The table gives volume per atom and density of states near the Fermi level for 9 crystals of four elements, calculated with PBEsol in the unnamed plane-wave code.

| crystal | structure | volume per atom (Å³) | DOS within 0.2 eV of the Fermi level (states/eV per atom) |
|---|---|---|---|
| Ac4CuHgGe2 | R-3m | 28.38 | 0.903 |
| TiNiCuW | F-43m | 13.37 | 1.334 |
| Zr2TaSiC4 | P3m1 | 14.04 | 0.385 |
| ZrHfWMo3 | R3m | 17.76 | 0.511 |
| KBaTa2O6 | Fm-3m | 13.08 | 0.162 |
| Ni3PtSi3Ge | Pm | 12.94 | 0.313 |
| GaInSbN | R3m | 21.39 | 0.212 |
| AlGa4Sb4N | R3m | 24.76 | 0.140 |
| VW2Si3Ge3 | Cm | 13.89 | 0.329 |

The table shows no clear tendency connecting density of states near the Fermi level with volume per atom. The volume per atom is largest for Ac4CuHgGe2 and smallest for Ni3PtSi3Ge. Averaged over the 3 crystals that contain silicon, the volume per atom is 13.62 Å³, against 19.79 Å³ for the rest.